### Table of films that contain aluminium with density of states near the Fermi level and work function

I computed density of states near the Fermi level and work function for 13 films that contain aluminium with AM05, using SIESTA 5.4.2. The results are in the table. The structures were relaxed beforehand with PBEsol.

| crystal | crystal structure | film | DOS within 0.2 eV of the Fermi level (states/eV per atom) | work function (eV) |
|---|---|---|---|---|
| AlCoRh2(100) | – | 8 Å, Al at the surface | 1.2 | 4.7 |
| Al2CuPt(001) | P2_1 | 14.5 Å | 0.3 | 4.4 |
| AlCu(10-10) | R-3m | 5.6 Å | 0.3 | 4.2 |
| Al4Ni3(001) | C2/m | 13.5 Å | 0.5 | 4.2 |
| Al2Cu(110) | Pmmm | 8.7 Å | 0.4 | 4.1 |
| MgAl4(001) | C2/m | 18.7 Å | 0.4 | 4.0 |
| TiAl(110) | Pmmm | 9.5 Å | 1.1 | 3.9 |
| Al2Co(11-20) | P-3m1 | 6.9 Å | 0.9 | 3.9 |
| HfAlPd(110) | half-Heusler | 4.3 Å | 1.2 | 3.6 |
| AlWN2(11-20) | P3m1 | 7.4 Å | 0.2 | 3.5 |
| Al3Fe4(001) | – | 10 Å, Al at the surface | 0.8 | 3.4 |
| Zr2AlN(10-10) | P6_3/mmc | 11.2 Å | 0.7 | 3.2 |
| YAlSi(100) | Cmcm | 6.0 Å | 0.4 | 3.1 |

AlCoRh2(100) has the largest work function in the table, 4.7 eV. YAlSi(100) has the smallest, 3.1 eV. In this table the density of states near the Fermi level does not follow the work function in any clear way. The 3 crystals that contain copper have a mean work function of 4.2 eV. The others average 3.8 eV.